Minimum direct gaps for a set of crystals that contain bismuth

We calculated the minimum direct gaps for 12 crystals that contain bismuth using LDA in FLEUR MaX-R8.1, and the results are gathered in the table. Be aware that the structures were not relaxed with the same method. The relaxation was done earlier with PBEsol. Unlike the other columns, the mean atomic mass comes from the formula alone and needs no calculation.

```
crystal                mean atomic mass (u)  minimum direct gap (eV)
Na2NbBiO6 (R3)                        44.39                    1.579
LaAl2BiO6 (R32)                       49.78                    2.795
LaSc2BiO6 (I-42m)                     53.38                    2.241
NaBiO3 (R-3)                          55.99                    1.295
Rb2CuBiCl6 (Fm-3m)                    65.62                    1.831
YBiSbBrO4 (I4/mmm)                    70.44                    1.518
Bi4PBrO4 (C2/m)                      101.08                    0.231
CaMg2Bi2 (P-3m1)                     101.33                    0.480
ScNiBi (half-Heusler)                104.21                    1.036
Bi2SeO2 (I4/mmm)                     105.79                    1.421
Ca3Bi2 (P-3m1)                       107.64                    0.343
BaLiBi (P6_3/mmc)                    117.75                    0.583
```

The minimum direct gap spans a range from 0.231 eV for Bi4PBrO4 up to 2.795 eV for LaAl2BiO6, which mark the smallest and largest values in the set. Crystals with a higher mean atomic mass tend to have a smaller minimum direct gap, though the trend has exceptions.

Compare Bi2SeO2 with Bi4PBrO4. The mean atomic mass is 105.79 u for Bi2SeO2 and 101.08 u for Bi4PBrO4, so Bi2SeO2 has the higher mean atomic mass. Even so, its minimum direct gap is larger: 1.421 eV against 0.231 eV. With a mean atomic mass of 105.79 u, Bi2SeO2 is close to Ca3Bi2 at 107.64 u. Their minimum direct gaps are not close, though, at 1.421 eV and 0.343 eV. The 7 crystals that contain oxygen have a mean minimum direct gap of 1.583 eV. The others average 0.855 eV.